Listed below are the volume per atom and density of 11 crystals with the antifluorite structure, as obtained from calculations at the SevenNet-l3i5 level with SevenNet 0.13.0. Unlike the other columns, the mean atomic mass is not a result of the calculations but is obtained from the formula of each crystal.

| crystal | mean atomic mass (u) | volume per atom (Å³) | density (g/cm³) |
|---|---|---|---|
| Be2C | 10 | 6.8 | 2.461 |
| Be2Si | 15 | 12.3 | 2.077 |
| Li2Te | 47 | 23.1 | 3.396 |
| Cu2S | 53 | 14.3 | 6.176 |
| Na2Te | 58 | 33.1 | 2.901 |
| Cu2Se | 69 | 16.3 | 6.977 |
| Al2Pt | 83 | 17.5 | 7.870 |
| Rb2Se | 83 | 44.7 | 3.095 |
| Cu2Te | 85 | 19.3 | 7.286 |
| Ag2Se | 98 | 22.5 | 7.235 |
| Rb2Te | 100 | 53.1 | 3.112 |

Crystals with a larger volume per atom tend to have a higher mean atomic mass as well, although the trend is not without exceptions. Li2Te and Cu2Se go against this tendency. Li2Te has the larger volume per atom of the two (23.1 Å³ against 16.3 Å³). Yet its mean atomic mass is lower: 47 u against 69 u. A steady rise in volume per atom is seen when one element is exchanged for the one below it in its group: Cu2S 14.3 Å³, Cu2Se 16.3 Å³, Cu2Te 19.3 Å³. The 4 crystals that contain tellurium have a mean volume per atom of 32.1 Å³, compared with 19.2 Å³ for the remaining ones.